Listed below are the ionisation energy and minimum direct gap of 10 films that contain calcium. All values were calculated at the LDA level, with CP2K 2026.2 used throughout.

| crystal | crystal structure | film | ionisation energy (eV) | minimum direct gap (eV) |
|---|---|---|---|---|
| Ca3Cl2F4(111) | – | 9 Å, Cl at the surface | 9.1 | 5.541 |
| CaF2(111) | – | 9 Å, F at the surface | 8.3 | 6.998 |
| CaCl2(311) | fluorite | 10.0 Å | 8.2 | 4.861 |
| Ca3Br2F4(111) | – | 9 Å, Br at the surface | 8.0 | 4.303 |
| CaSO4(100) | Cmcm | 7.0 Å | 7.8 | 5.795 |
| CaMoO4(001) | I4_1/a | 11.1 Å | 7.7 | 3.261 |
| CaSnO3(10-11) | R-3 | 9.1 Å | 5.2 | 2.305 |
| Ca2IN(11-20) | R-3m | 7.5 Å | 3.6 | 1.399 |
| CaMgZnO3(001) | – | 9 Å, Ca at the surface | 3.1 | 1.428 |
| Ca2ZnN2(100) | I4/mmm | 3.6 Å | 2.0 | 0.602 |

The extremes of the minimum direct gap are given by CaF2(111) with 6.998 eV at the upper end and by Ca2ZnN2(100) with 0.602 eV at the lower end. A higher ionisation energy is, in most cases, accompanied by a larger minimum direct gap. Not every pair fits. For CaCl2(311) the ionisation energy is 8.2 eV and the minimum direct gap is 4.861 eV. For CaSO4(100) they are 7.8 eV and 5.795 eV. The minimum direct gap of CaCl2(311) is smaller, although its ionisation energy is higher. Averaged over the 3 crystals that contain fluorine, the minimum direct gap is 5.614 eV. For the remaining crystals, the average is 2.807 eV.